Calculated values: elastic constant C11, density and Poisson's ratio of crystals of space group I-4m2

For 9 crystals of space group I-4m2 I calculated elastic constant C11, density and Poisson's ratio with r2SCAN. The runs were done in the unnamed plane-wave code, and the results are in the table.

| crystal | C11 (GPa) | density (g/cm³) | Poisson's ratio |
|---|---|---|---|
| Mg2Cd3S5 | 91.72 | 3.74 | 0.360 |
| MgHg4S5 | 86.25 | 6.47 | 0.377 |
| TiMoC | 446.82 | 6.68 | 0.288 |
| VMoC | 537.80 | 7.44 | 0.272 |
| Hg5Se2S3 | 79.92 | 7.62 | 0.383 |
| ZrHfTi2N4 | 574.90 | 8.13 | 0.241 |
| HfTi2TaN4 | 661.77 | 10.25 | 0.251 |
| ZrHf2TaN4 | 637.63 | 12.44 | 0.271 |
| WMoC | 678.30 | 13.13 | 0.251 |

Elastic constant C11 ranges from 79.92 GPa for Hg5Se2S3 to 678.30 GPa for WMoC. There is an inverse tendency between Poisson's ratio and elastic constant C11. Where the Poisson's ratio is higher, the elastic constant C11 is mostly lower. HfTi2TaN4 and ZrHfTi2N4 do not fit the tendency. The Poisson's ratio of HfTi2TaN4 is higher (0.251 against 0.241), while its elastic constant C11 is higher (661.77 GPa against 574.90 GPa).